We calculated the mean nearest-neighbour distance and density of 6 crystals that contain lanthanum with LDA+U, using VASP 6.6.1, and list them in the table. Unlike the other columns, the mean atomic mass is not calculated but taken from the chemical formula.

```
crystal,mean atomic mass (u),mean nearest-neighbour distance (Å),density (g/cm³)
LaPtBi (half-Heusler),181.0,2.9533,11.4
LaIn3 (Cu3Au type),120.8,3.2933,7.9
LaAlAg2O4 (C2/m),55.7,1.9967,6.5
SrLaAlO4 (I4mm),45.4,2.0597,6.2
LaCo3B4O12 (R32),27.5,1.4889,5.1
LaTi2O6 (I-42m),36.7,1.9937,4.9
```

- Of the crystals in the table, LaIn3 has the largest mean nearest-neighbour distance, at 3.2933 Å, while LaCo3B4O12 has the smallest, at 1.4889 Å.
- On the whole, the mean nearest-neighbour distance is larger where the mean atomic mass is higher, although the rule is not strict.
- Not every pair fits, however. Compared with LaIn3, LaPtBi has the higher mean atomic mass, 181.0 u against 120.8 u, and still its mean nearest-neighbour distance of 2.9533 Å is smaller than the 3.2933 Å of LaIn3.